Crystals of space group Pmm2 that contain phosphorus: mean nearest-neighbour distance and density

We calculated the mean nearest-neighbour distance and density of 15 crystals of space group Pmm2 that contain phosphorus. The method was PBE, and the program was GPAW. Unlike the other columns, the mean atomic mass is not computed. It is fixed by the composition.

```
crystal,mean atomic mass (u),mean nearest-neighbour distance (Å),density (g/cm³)
BaPbPI,125.6,2.9941,4.3
Ca2Li2AsP,33.3,2.6637,2.6
In4SbAsP2,89.7,2.6491,5.1
Ta3NbP4,95.0,2.5427,9.9
TaNb3P4,72.9,2.5412,7.6
ZrHfW2P4,95.2,2.5137,9.7
Al2In2As3P,67.4,2.4978,4.4
AlTlAsP,84.3,2.4939,5.4
GaInAsP,72.6,2.4921,4.8
ZnSnAsP,72.5,2.4660,4.9
Ga4As3P,66.8,2.4522,4.8
ZnSiSbP,61.5,2.4187,4.4
GaAlP2,39.7,2.3901,3.1
AlBSbP,47.6,2.2091,4.1
AlGaPN,35.4,2.0939,3.7
```

The density of Ta3NbP4 is the highest in this set, at 9.9 g/cm³. At the other end, Ca2Li2AsP has a density of 2.6 g/cm³. The mean atomic mass generally increases with the density. This holds for most, though not necessarily all, of the crystals. Compare TaNb3P4 with BaPbPI. The density is 7.6 g/cm³ for TaNb3P4 and 4.3 g/cm³ for BaPbPI. The mean atomic mass, however, is 72.9 u for TaNb3P4 and 125.6 u for BaPbPI, so that of TaNb3P4 is lower. Despite heavier atoms, BaPbPI is less dense than TaNb3P4. The larger volume per atom of BaPbPI is the cause. It amounts to 48.93 Å³, against 15.98 Å³ for TaNb3P4, and density is mean atomic mass over volume per atom.

Whether every crystal listed here can be made is not shown by these calculations. Some are known only on paper.